Calculated mean nearest-neighbour distance, Debye temperature and longitudinal speed of sound of crystals that contain hafnium

The following table presents calculated values of the mean nearest-neighbour distance, Debye temperature and longitudinal speed of sound for 13 crystals that contain hafnium. The calculations were performed in UPET with PET-OMAD-S. The column for the mean atomic mass is derived from the formula of each crystal rather than from the calculations.

| crystal | structure | mean atomic mass (u) | mean nearest-neighbour distance (Å) | elastic Debye temperature (K) | longitudinal speed of sound (km/s) |
|---|---|---|---|---|---|
| Hf2SiC | Pmc2_1 | 99 | 2.31 | 406 | 5.3 |
| HfSe2 | P2_1/c | 112 | 2.66 | 253 | 3.6 |
| ZrHfV4 | Cm | 79 | 2.65 | 115 | 4.1 |
| HfWC2 | P4/mmm | 97 | 2.22 | 479 | 5.8 |
| HfN | NiAs type | 96 | 2.25 | 484 | 5.7 |
| HfTi3Si8 | Pmm2 | 46 | 2.50 | 583 | 7.1 |
| HfTiCN | P3m1 | 63 | 2.18 | 555 | 6.5 |
| Hf3TiSi2C6 | P31m | 59 | 1.99 | 389 | 5.6 |
| Zr3Hf5C2N6 | Pm | 80 | 2.25 | 533 | 6.3 |
| HfTaMoC3 | Imm2 | 82 | 2.21 | 488 | 6.1 |
| ZrHfSi2O8 | I-4m2 | 38 | 1.71 | 635 | 7.8 |
| Zr2HfAlN | Cmcm | 80 | 2.37 | 402 | 5.4 |
| HfTi2NbSi4 | Pmmm | 60 | 2.60 | 323 | 5.4 |

Among these crystals, the Debye temperature is highest for ZrHfSi2O8 (635 K) and lowest for ZrHfV4 (115 K). The Debye temperature and the longitudinal speed of sound tend to increase together: crystals with a higher Debye temperature mostly show a higher longitudinal speed of sound. Hf2SiC departs from this tendency: its Debye temperature is higher than that of Hf3TiSi2C6 (406 K against 389 K), yet its longitudinal speed of sound is lower (5.3 km/s against 5.6 km/s).